What follows are calculated density and volume per atom for 18 crystals that contain fluorine. I did the calculations in VASP at the PBE level. Unlike the other columns, the mean atomic mass needs no calculation. The formula determines it.

| crystal | density (g/cm³) | volume per atom (Å³) | mean atomic mass (u) |
|---|---|---|---|
| Hf3F (P4/mmm) | 12.13 | 19.0 | 138.6 |
| LiSnF3 (cubic perovskite) | 3.00 | 20.2 | 36.5 |
| SiF (P-3m1) | 2.03 | 19.2 | 23.5 |
| TeF (rock salt) | 5.91 | 20.6 | 73.3 |
| KF (R3m) | 1.83 | 26.3 | 29.0 |
| LuF4 (R3m) | 5.38 | 15.5 | 50.2 |
| KF (P-3m1) | 2.42 | 19.9 | 29.0 |
| Si5F (P-62m) | 3.08 | 14.3 | 26.6 |
| TaF (P4mm) | 11.93 | 13.9 | 100.0 |
| TaCl3F (C2/m) | 3.61 | 28.2 | 61.3 |
| SnF5 (R32) | 5.90 | 10.0 | 35.6 |
| IrF2 (rutile) | 9.38 | 13.6 | 76.7 |
| MnF2 (P-3m1) | 3.12 | 16.5 | 31.0 |
| YGaF (P-6m2) | 5.08 | 19.3 | 59.2 |
| CsCdF3 (cubic perovskite) | 5.29 | 19.0 | 60.5 |
| Os2F (R-3m) | 12.50 | 17.7 | 133.2 |
| SnF3 (P6mm) | 4.81 | 15.2 | 43.9 |
| BF (Amm2) | 2.06 | 12.0 | 14.9 |

I get the highest density for Os2F (12.50 g/cm³) and the lowest density for KF (R3m) (1.83 g/cm³). There is a loose tendency for crystals with a higher mean atomic mass to have a higher density too. I'd point out TaCl3F and SnF5 as a counterexample. TaCl3F has a mean atomic mass of 61.3 u and SnF5 one of 35.6 u, while their densities are 3.61 g/cm³ and 5.90 g/cm³, so the density of TaCl3F is lower. TaCl3F has the heavier atoms, yet it is less dense than SnF5. This comes from the larger volume per atom, 28.2 Å³ compared with 10.0 Å³.